Here we look at 6 crystals of space group P4_2/mmc that contain oxygen. Their lattice parameter c, minimum optical phonon frequency, maximum zone-centre phonon frequency without LO shift and volume per atom, as listed below, are results of calculations with PET-OMAD-S, performed in UPET.

| crystal | c (Å) | min. optical phonon at Γ (cm⁻¹) | max. phonon at Γ, no LO shift (cm⁻¹) | volume per atom (Å³) |
|---|---|---|---|---|
| LiO | 3.734 | -852.45 | 627 | 10.6 |
| NaO | 3.942 | -756.66 | 409 | 16.1 |
| AgO | 5.494 | 113.89 | 484 | 14.2 |
| PdO | 5.360 | 157.31 | 623 | 12.3 |
| CuO | 5.092 | 162.39 | 527 | 10.7 |
| NiO | 4.953 | 224.23 | 669 | 9.5 |

Among these crystals, the volume per atom is largest for NaO and smallest for NiO, with values of 16.1 Å³ and 9.5 Å³ respectively. The table suggests an inverse connection between maximum zone-centre phonon frequency without LO shift and volume per atom. Crystals with a higher maximum zone-centre phonon frequency without LO shift usually show a smaller volume per atom. The tendency does not hold for every pair. Compare PdO and CuO: PdO has the higher maximum zone-centre phonon frequency without LO shift (623 cm⁻¹ against 527 cm⁻¹), while its volume per atom is larger (12.3 Å³ against 10.7 Å³).

It is customary to report imaginary phonon frequencies as negative values, and the table follows that practice. A negative frequency therefore shows that the structure is not stable in this form.